This file holds volume per atom, density and minimum direct gap for 11 crystals that contain indium. The values come from LDA calculations run in SIESTA.

```json
[
  {"crystal": "Sc2GaInO6 (R3)", "volume per atom (Å³)": 11.1, "density (g/cm³)": 5.538, "minimum direct gap (eV)": 3.388},
  {"crystal": "Y2GaInO6 (P-6m2)", "volume per atom (Å³)": 12.9, "density (g/cm³)": 5.879, "minimum direct gap (eV)": 2.679},
  {"crystal": "MgGaInO4 (R3m)", "volume per atom (Å³)": 11.5, "density (g/cm³)": 5.631, "minimum direct gap (eV)": 2.274},
  {"crystal": "Sr2VInO6 (Fm-3m)", "volume per atom (Å³)": 12.3, "density (g/cm³)": 5.916, "minimum direct gap (eV)": 1.802},
  {"crystal": "Ca2In2O5 (C2/c)", "volume per atom (Å³)": 13.2, "density (g/cm³)": 5.449, "minimum direct gap (eV)": 1.042},
  {"crystal": "Sc2GaInS6 (R3)", "volume per atom (Å³)": 20.0, "density (g/cm³)": 3.883, "minimum direct gap (eV)": 0.899},
  {"crystal": "Al2InB3N6 (P3m1)", "volume per atom (Å³)": 8.7, "density (g/cm³)": 4.543, "minimum direct gap (eV)": 0.844},
  {"crystal": "Al2GaIn4P7 (R3m)", "volume per atom (Å³)": 22.9, "density (g/cm³)": 4.139, "minimum direct gap (eV)": 0.841},
  {"crystal": "In2CdTe4 (I-4)", "volume per atom (Å³)": 33.4, "density (g/cm³)": 6.053, "minimum direct gap (eV)": 0.698},
  {"crystal": "GaInAsP (R3m)", "volume per atom (Å³)": 23.8, "density (g/cm³)": 5.070, "minimum direct gap (eV)": 0.353},
  {"crystal": "MgIn2Se4 (R-3m)", "volume per atom (Å³)": 26.4, "density (g/cm³)": 5.114, "minimum direct gap (eV)": 0.198}
]
```

The largest volume per atom belongs to In2CdTe4 (33.4 Å³). The smallest volume per atom belongs to Al2InB3N6 (8.7 Å³). In most cases, the minimum direct gap is smaller where the volume per atom is larger. This is a tendency, not a rule. Compare Y2GaInO6 and Al2InB3N6. Y2GaInO6 has the larger volume per atom, 12.9 Å³ against 8.7 Å³. But its minimum direct gap is larger, 2.679 eV against 0.844 eV. 5 crystals in the table contain oxygen. Their mean volume per atom is 12.2 Å³, against 22.5 Å³ for the rest.